Listed below are the formation energy and minimum direct gap of 8 crystals that contain nitrogen. All values were obtained from OFR2 calculations in VASP.

\begin{tabular}{lrrr}
\hline
crystal & structure & formation energy (eV/atom) & minimum direct gap (eV) \\
\hline
Ga3BP2N2 & P-4m2 & -0.39 & 0.304 \\
B2PN & Pmn2\_1 & -0.41 & 0.844 \\
MgWN2 & P6\_3/mmc & -1.11 & 1.771 \\
MgMoN2 & P6\_3/mmc & -1.12 & 1.684 \\
MgCN2 & R-3m & -0.71 & 4.704 \\
CdCN2 & R-3m & -0.01 & 2.294 \\
Al3BP2N2 & P-4m2 & -0.84 & 0.615 \\
Mg3BN3 & P4/mmm & -0.94 & 0.523 \\
\hline
\end{tabular}

- The formation energy and the minimum direct gap show no systematic relation here.
- MgCN2 has the largest minimum direct gap of all entries, 4.704 eV, while Ga3BP2N2 has the smallest minimum direct gap, 0.304 eV.
- Grouping the table by whether the crystals contain boron gives a mean minimum direct gap of 0.572 eV for those 4 crystals and 2.613 eV for the others.